**Calculated volume per atom, Poisson's ratio and transverse speed of sound for crystals of space group P2_1**

For 7 crystals of space group P2_1, the volume per atom, Poisson's ratio and transverse speed of sound were calculated with PBE. The calculations were done in the unnamed plane-wave code. The table shows the results.

| crystal | volume per atom (Å³) | Poisson's ratio | transverse speed of sound (km/s) |
|---|---|---|---|
| Ca2YInTe5 | 32.87 | 0.3143 | 1.59 |
| Zr2TeSO2 | 17.35 | 0.3399 | 2.60 |
| SnCO4 | 11.94 | 0.2555 | 2.80 |
| HfSiN2O | 15.91 | 0.2996 | 2.85 |
| ZrSiN2O | 16.08 | 0.3002 | 3.40 |
| TiSiN2O | 14.38 | 0.3073 | 4.13 |
| SiGeN2O | 13.20 | 0.1966 | 4.53 |

The volume per atom ranges from 11.94 Å³ for SnCO4 to 32.87 Å³ for Ca2YInTe5. The volume per atom and the Poisson's ratio seem to rise together. There may be exceptions to this. One exception can be seen when Ca2YInTe5 is compared with Zr2TeSO2. Ca2YInTe5 has the larger volume per atom, 32.87 Å³ against 17.35 Å³. But its Poisson's ratio is lower, 0.3143 against 0.3399. In the series TiSiN2O 14.38 Å³, ZrSiN2O 16.08 Å³, HfSiN2O 15.91 Å³, one element is replaced by the next one down its group. The volume per atom rises at some steps and falls at others. Not every crystal here has been made. Some exist only on paper. The calculations do not tell us which ones can be made.